# Volume per atom and density of crystals of two elements

For 19 crystals of two elements, the volume per atom and density were calculated with PBE+TS. The calculations were run in VASP, and the results are collected in the table below. The mean atomic mass requires no calculation of the crystal. It is fixed by the composition.

```
crystal	structure	mean atomic mass (u)	volume per atom (Å³)	density (g/cm³)
ScF3	ReO3 type	25.49	16.7	2.53
ScAl3	Cu3Au type	31.48	15.8	3.32
FeO	rock salt	35.92	9.7	6.14
TiAl	CsCl type	37.42	14.9	4.16
CoO	WC type	37.47	9.2	6.78
GaN	wurtzite	41.87	11.5	6.04
ZnS	wurtzite	48.72	20.0	4.04
CaNi2	cubic Laves	52.49	13.7	6.38
Mg3Sb2	P-3m1	63.29	25.3	4.16
GaAs	zinc blende	72.32	23.4	5.14
GaAs	wurtzite	72.32	23.4	5.13
GaAs	Amm2	72.32	30.7	3.91
MoSe2	P6_3/mmc	84.63	20.0	7.02
HfC	rock salt	95.25	12.0	13.15
TaSe2	CdI2 type	112.96	21.2	8.84
HgS	zinc blende	116.33	26.1	7.40
InTe	rock salt	121.21	30.0	6.70
PbSe	rock salt	143.09	29.4	8.09
HgTe	zinc blende	164.09	35.2	7.75
```

The volume per atom ranges from 9.2 Å³ for CoO to 35.2 Å³ for HgTe. Crystals with a larger volume per atom tend to have a higher mean atomic mass as well. The tendency does not hold for ZnS and HfC. Of the two, ZnS has the larger volume per atom, at 20.0 Å³ compared with 12.0 Å³. Its mean atomic mass, however, is lower: 48.72 u compared with 95.25 u.